Change in volume per atom, maximum gap near the Fermi level and distance to the site's neighbours in niobium-doped crystals

The table lists the change in volume per atom, maximum gap near the Fermi level and distance to the site's neighbours of 9 niobium-doped crystals, all calculated with r2SCAN+rVV10 in the unnamed code.

```
crystal	crystal structure	defect	change in volume (%)	max. gap near the Fermi level (eV)	mean distance to neighbours (Å)
Sr3V2O8	R-3m	Nb-doped, cell of 26 atoms	2.9	4.109	1.832
SiC	P6_3mc	Nb-doped, cell of 32 atoms	2.7	2.030	2.049
Si2N2O	Cmc2_1	Nb-doped, cell of 40 atoms	2.5	2.723	1.962
SiGe	zinc blende	Nb-doped, cell of 54 atoms	0.9	0.232	2.521
ZnGeAs2	I-42d	Nb-doped, cell of 40 atoms	0.7	0.597	2.497
InP	wurtzite	Nb-doped, cell of 36 atoms	-0.3	0.532	2.473
CaF2	fluorite	Nb-doped, cell of 24 atoms	-1.2	6.284	2.310
Y2O3	C2/m	Nb-doped, cell of 30 atoms	-1.5	3.123	2.298
PbTe	rock salt	Nb-doped, cell of 32 atoms	-1.7	0.543	3.030
```

Nb-doped Sr3V2O8 has the largest change in volume per atom in the table, 2.9 %, and Nb-doped PbTe has the smallest change in volume per atom, -1.7 %. Where the change in volume per atom is larger, the distance to the site's neighbours tends to be smaller. The tendency fails for Nb-doped SiGe against Nb-doped Y2O3: the change in volume per atom of Nb-doped SiGe is larger (0.9 % versus -1.5 %), and still its distance to the site's neighbours is larger (2.521 Å versus 2.298 Å). On average, the change in volume per atom is 2.0 % for the 3 crystals that contain silicon and -0.2 % for the others.